### Outward shift of the neighbours, defect formation energy and maximum shift of a host atom results for silicon vacancies in crystals that contain germanium

The table below lists the outward shift of the neighbours, defect formation energy and maximum shift of a host atom of 12 silicon vacancies in crystals that contain germanium, calculated with PBEsol in VASP.

| crystal | crystal structure | defect | mean outward shift of neighbours (Å) | defect formation energy (eV) | max. shift of a host atom (Å) |
|---|---|---|---|---|---|
| Si7GeSn2 | Imm2 | Si vacancy (site 4 of 7), cell of 29 atoms | −0.6 | 1.68 | 2.29 |
| Si4GeSn3 | P3m1 | Si vacancy (site 3 of 4), cell of 31 atoms | −0.6 | 1.62 | 1.97 |
| Si5Ge2 | R3m | Si vacancy (site 3 of 10), cell of 41 atoms | −0.5 | 3.06 | 1.89 |
| Si10GeSn | Cm | Si vacancy (site 2 of 10), cell of 35 atoms | −0.4 | 1.45 | 1.81 |
| Si8GeSn3 | P31m | Si vacancy (next to 1 Ge and 3 Sn), cell of 35 atoms | −0.4 | 0.84 | 0.41 |
| Si5Ge | I-4m2 | Si vacancy (site 1 of 3), cell of 29 atoms | −0.3 | 3.62 | 0.29 |
| Si5Ge6Sn | Cm | Si vacancy (site 2 of 5), cell of 35 atoms | −0.2 | 2.64 | 0.34 |
| Si3Ge | Pm | Si vacancy (site 9 of 9), cell of 23 atoms | −0.1 | 2.89 | 0.44 |
| Pd4SiGe | P-6 | Si vacancy (site 1 of 2), cell of 35 atoms | 0.0 | 3.26 | 0.18 |
| Si3GeO8 | C2/m | Si vacancy (site 2 of 2), cell of 35 atoms | 0.1 | 14.51 | 0.14 |
| SiGeO4 | Cmmm | Si vacancy, cell of 23 atoms | 0.1 | 14.27 | 0.19 |
| Si2GeSnO8 | Pm | Si vacancy (site 2 of 2), cell of 47 atoms | 0.2 | 13.86 | 0.29 |

The Si vacancy in Si3GeO8 came out with the highest defect formation energy, 14.51 eV. At the other end, the Si vacancy in Si8GeSn3 gave 0.84 eV. As a rule, where the defect formation energy was higher, the outward shift of the neighbours was larger too. Against the tendency, the Si vacancy in Si7GeSn2 shows a higher defect formation energy than the Si vacancy in Si8GeSn3 (1.68 eV vs. 0.84 eV), while its outward shift of the neighbours is smaller (−0.6 Å vs. −0.4 Å). The tendency also failed for the Si vacancy in Si5Ge2 compared with the Si vacancy in Si5Ge6Sn. The defect formation energy was higher for the Si vacancy in Si5Ge2, at 3.06 eV against 2.64 eV for the Si vacancy in Si5Ge6Sn, and yet the outward shift of the neighbours of the Si vacancy in Si5Ge2, at −0.5 Å, was smaller than the −0.2 Å of the Si vacancy in Si5Ge6Sn. The 3 crystals that contain oxygen had a mean defect formation energy of 14.21 eV, the others one of 2.34 eV. Only neutral defects were considered. The energies given assumed that atoms were exchanged with the pure elements.